The table below lists the effective electron mass and effective hole mass of 12 crystals that contain lithium, as calculated with PBEsol in VASP 6.6.1.

```
crystal,electron mass (mₑ),hole mass (mₑ)
Li4ZrO4 (Cmcm),0.70,2.15
LiPbBO4 (I-4),0.59,2.57
Li4GeO4 (Cmcm),0.57,1.91
Li4PbO4 (Cmcm),0.47,1.70
Na3LiICl3 (R3m),0.38,0.64
LiGdSe2 (R-3m),0.36,0.49
LiTaSe3 (R3c),0.34,0.32
Li6BiSb (R-3m),0.33,0.22
Li2Ga2SeS3 (C2),0.31,0.55
Li4Zn4AsP3 (P-43m),0.29,0.20
LiLu4GaS8 (F-43m),0.27,0.50
Li5GaTeN2 (P4/mmm),0.21,0.58
```

Looking down the column for effective electron mass, we find the largest value for Li4ZrO4 (0.70 mₑ) and the smallest for Li5GaTeN2 (0.21 mₑ). There is a tendency for effective electron mass and effective hole mass to go together: a larger effective electron mass generally comes with a larger effective hole mass. Compare LiTaSe3 with Li5GaTeN2. The effective electron mass of LiTaSe3 is 0.34 mₑ, that of Li5GaTeN2 0.21 mₑ, and yet the effective hole mass of LiTaSe3 (0.32 mₑ) is smaller than that of Li5GaTeN2 (0.58 mₑ). The mean effective electron mass is 0.58 mₑ for the 4 crystals that contain oxygen and 0.31 mₑ for the rest of the table.